# Computed distance to the site's neighbours and change in volume per atom of calcium-doped crystals

Let's start with the table. It holds the distance to the site's neighbours and change in volume per atom of 8 calcium-doped crystals, all computed with PET-OMat-S in UPET.

\begin{tabular}{lrrrr}
\hline
crystal & crystal structure & defect & mean distance to neighbours (Å) & change in volume (\%) \\
\hline
PbTe & rock salt & Ca-doped, cell of 32 atoms & 3.24 & -0.436 \\
BaSrPt2As2 & P-3m1 & Ca-doped, cell of 24 atoms & 3.41 & -1.992 \\
BaTiO3 & P4mm & Ca-doped, cell of 40 atoms & 2.85 & -0.503 \\
YH3O3 & P6\_3 & Ca-doped, cell of 28 atoms & 2.53 & -0.752 \\
ScNbO4 & P2/c & Ca-doped, cell of 24 atoms & 2.32 & 3.010 \\
K2PH4N & Pm & Ca-doped, cell of 32 atoms & 3.07 & -4.231 \\
LiCoO2 & R-3m & Ca-doped, cell of 28 atoms & 2.22 & 5.856 \\
Ba3SrNb2O9 & P-3m1 & Ca-doped, cell of 30 atoms & 2.93 & -1.214 \\
\hline
\end{tabular}

The change in volume per atom is largest for Ca-doped LiCoO2 (5.856 %) and smallest for Ca-doped K2PH4N (−4.231 %). As a rough pattern, crystals with a larger change in volume per atom tend to have a smaller distance to the site's neighbours, though not every pair follows it. Not every pair fits. For Ca-doped PbTe the change in volume per atom is −0.436 % and for Ca-doped YH3O3 it is −0.752 %, so Ca-doped PbTe is ahead there. Its distance to the site's neighbours, however, is larger: 3.24 Å for Ca-doped PbTe, 2.53 Å for Ca-doped YH3O3.